Listed here are 14 crystals of the Cu3Au type with their density, elastic constant C44, lattice parameter a and elastic constant C11, calculated at the PET-OMat-S level using UPET 0.3.1.

| crystal | density (g/cm³) | C44 (GPa) | a (Å) | C11 (GPa) |
|---|---|---|---|---|
| AgRu3 | 11.67 | 124.3 | 3.882 | 327 |
| NiPt3 | 18.41 | 93.0 | 3.873 | 295 |
| Rh3Ge | 11.17 | 108.6 | 3.842 | 271 |
| AlNi3 | 7.51 | 126.7 | 3.555 | 246 |
| Mn3Ni | 8.22 | 142.9 | 3.561 | 221 |
| Al3Co | 4.28 | 64.5 | 3.787 | 210 |
| Fe3Ge | 8.31 | 97.9 | 3.633 | 194 |
| Co3Rh | 9.78 | 129.8 | 3.621 | 182 |
| LaPd3 | 10.05 | 48.2 | 4.230 | 161 |
| Mn3Si | 6.87 | 131.0 | 3.600 | 139 |
| ScGa3 | 6.02 | 31.8 | 4.124 | 126 |
| La3Pb | 7.90 | 25.6 | 5.082 | 55 |
| La3Al | 5.97 | 25.2 | 4.978 | 51 |
| Mg3Sc | 2.13 | 37.2 | 4.512 | 46 |

Where one crystal has a higher elastic constant C11 than another, its density is in most cases higher too. AlNi3 does not fit this tendency: its elastic constant C11 is higher than that of LaPd3 (246 GPa against 161 GPa), yet its density is lower (7.51 g/cm³ against 10.05 g/cm³).